## Change in volume per atom, distance to the site's neighbours and maximum gap near the Fermi level of point defects in crystals that contain oxygen

Below are the change in volume per atom, distance to the site's neighbours and maximum gap near the Fermi level of 9 point defects in crystals that contain oxygen. They were calculated with N12. The program was VASP.

| crystal | crystal structure | defect | change in volume (%) | mean distance to neighbours (Å) | max. gap near the Fermi level (eV) |
|---|---|---|---|---|---|
| LaAlO3 | R-3c | Lu-doped, cell of 40 atoms | -0.78 | 2.6131 | 3.84 |
| BaSrCa2Sb2O | I4mm | N-doped, cell of 35 atoms | 0.30 | 2.4171 | 0.41 |
| InAgO2 | R-3m | Hg-doped, cell of 28 atoms | 1.48 | 2.3418 | 0.43 |
| TaInO4 | P2/c | Zn-doped, cell of 24 atoms | -1.02 | 2.1309 | 3.77 |
| LiNbO3 | R3c | 25% Ru | 0.34 | 2.0966 | 1.51 |
| BaNiO3 | P6_3mc | Pt-doped, cell of 30 atoms | 3.05 | 2.0039 | 1.08 |
| WO3 | P6/mmm | 11.1% Ti | 0.49 | 1.9198 | 0.76 |
| AlAgO2 | Pna2_1 | Ge-doped, cell of 32 atoms | 1.94 | 1.7480 | 0.97 |
| ZrSiO4 | I4_1/amd | B-doped, cell of 48 atoms | -1.24 | 1.4668 | 4.36 |

Among these crystals, the distance to the site's neighbours is largest for Lu-doped LaAlO3 (2.6131 Å). It is smallest for B-doped ZrSiO4 (1.4668 Å). No clear link between the distance to the site's neighbours and the maximum gap near the Fermi level appears in this table. Zn-doped TaInO4 has a distance to the site's neighbours of 2.1309 Å, close to the 2.0966 Å of LiNbO3 with 25% Ru. Its maximum gap near the Fermi level of 3.77 eV is clearly apart from the 1.51 eV of LiNbO3 with 25% Ru.